# Calculated band gaps of crystals of three elements

We consider 20 crystals of three elements. Their band gaps were calculated at the r2SCAN level with the unnamed plane-wave code and are listed in the table. The mean atomic mass needs no calculation, since it follows from the chemical formula alone.

```
crystal          structure  mean atomic mass (u)  band gap (eV)
RbAg3Se2              C2/m                    95            0.4
LaRu2P2             I4/mmm                    81            0.0
CaTiO3                Pnma                    27            2.8
NH4Br               P4/nmm                    16            4.9
NaGeBr3   cubic perovskite                    67            0.5
K2MoO4                C2/m                    34            4.8
InGaAs2                R3m                    84            0.1
LiNbO3              P2_1/c                    30            3.8
LiGaO2                R-3m                    27            4.9
CuCrO2                R-3m                    37            1.7
SrCaTe2               R-3m                    96            2.0
Hg3S2F2              I2_13                   101            2.4
SrFeO3    cubic perovskite                    38            0.0
La3AlN               Pm-3m                    92            0.0
AgNO3                  R3c                    34            2.2
Si3Ge3N8               P-6                    30            3.8
Ta4Re4H                 P2                   163            0.0
ScOF                P4/nmm                    27            4.9
Ti3SnO8               Cmmm                    33            2.2
GdRh2Si2            I4/mmm                    84            0.0
```

The 9 crystals that contain oxygen have a mean band gap of 3.0 eV, the others one of 1.3 eV. Crystals with a larger band gap tend to have a lower mean atomic mass, although the trend is not strict. An example that departs from the trend is Hg3S2F2. Its band gap of 2.4 eV lies above the 0.0 eV of SrFeO3, yet its mean atomic mass is higher: 101 u against 38 u.